Listed here are 11 crystals of space group P-4m2 together with their maximum zone-centre phonon frequency without LO shift and volume per atom. The values were computed with SevenNet-l3i5 in SevenNet 0.13.0.

| crystal | max. phonon at Γ, no LO shift (cm⁻¹) | volume per atom (Å³) |
|---|---|---|
| Al2SbAs | 329.85 | 27.230 |
| ZrSnSe4 | 191.96 | 25.538 |
| Hf4Ni3P8 | 361.55 | 14.904 |
| NiIrRu2Ge2 | 257.90 | 14.125 |
| NbCo3Cu3Os | 237.20 | 12.422 |
| Cu2NF | 538.71 | 12.020 |
| HfSnN2F2 | 608.96 | 12.005 |
| ZrHfTa2O8 | 595.33 | 11.224 |
| GaAlN2 | 702.56 | 11.164 |
| HfTi2NbO8 | 660.30 | 10.708 |
| HfTiO4 | 688.03 | 10.672 |

- The largest volume per atom in the table is that of Al2SbAs, at 27.230 Å³, and the smallest is that of HfTiO4, at 10.672 Å³.
- The data indicate that a lower maximum zone-centre phonon frequency without LO shift is usually found alongside a larger volume per atom.
- An exception is found in Al2SbAs and NbCo3Cu3Os: the volume per atom of Al2SbAs is larger (27.230 Å³ against 12.422 Å³), but its maximum zone-centre phonon frequency without LO shift of 329.85 cm⁻¹ is higher than the 237.20 cm⁻¹ of NbCo3Cu3Os.
- The 3 crystals that contain oxygen have a mean volume per atom of 10.868 Å³. The others have a mean of 16.176 Å³.